Below you will find 12 crystals that contain hafnium. Their band gap, formation energy and volume per atom were computed with LAK in VASP.

| crystal | structure | band gap (eV) | formation energy (eV/atom) | volume per atom (Å³) |
|---|---|---|---|---|
| ZrHf3O8 | C222 | 5.0 | -3.91 | 14.2 |
| ZrHfO4 | R-3m | 4.0 | -3.81 | 11.1 |
| HfSiO4 | P-3m1 | 3.8 | -3.16 | 22.2 |
| Zr2HfTiO8 | C2/m | 3.0 | -3.71 | 12.4 |
| ZrHfSi2O8 | Immm | 2.3 | -3.15 | 10.3 |
| HfTiO4 | Pmmm | 2.3 | -3.63 | 11.7 |
| HfTiPb2O6 | P4/mmm | 2.2 | -2.78 | 13.4 |
| Zr4HfN5 | I4/m | 0.0 | -1.83 | 12.3 |
| Hf2Ta2NbC5 | Imm2 | 0.0 | -0.83 | 11.9 |
| Hf3Ti2N5 | I4/mmm | 0.0 | -1.82 | 11.1 |
| HfAlPd2 | I4/mmm | 0.0 | -0.73 | 16.9 |
| Hf2WSiO8 | I-4m2 | 0.0 | -2.99 | 11.9 |

On the whole, a higher formation energy goes with a smaller band gap in this table. Expect some exceptions. The tendency does not hold for HfSiO4 and Zr2HfTiO8. The formation energy of HfSiO4 is -3.16 eV/atom and that of Zr2HfTiO8 is -3.71 eV/atom, but the band gap of HfSiO4 (3.8 eV) is larger than that of Zr2HfTiO8 (3.0 eV). The highest formation energy in the table belongs to HfAlPd2 (-0.73 eV/atom). The lowest formation energy belongs to ZrHf3O8 (-3.91 eV/atom). Taking only the 8 crystals that contain oxygen, the mean formation energy comes to -3.39 eV/atom. The rest of the table gives -1.30 eV/atom.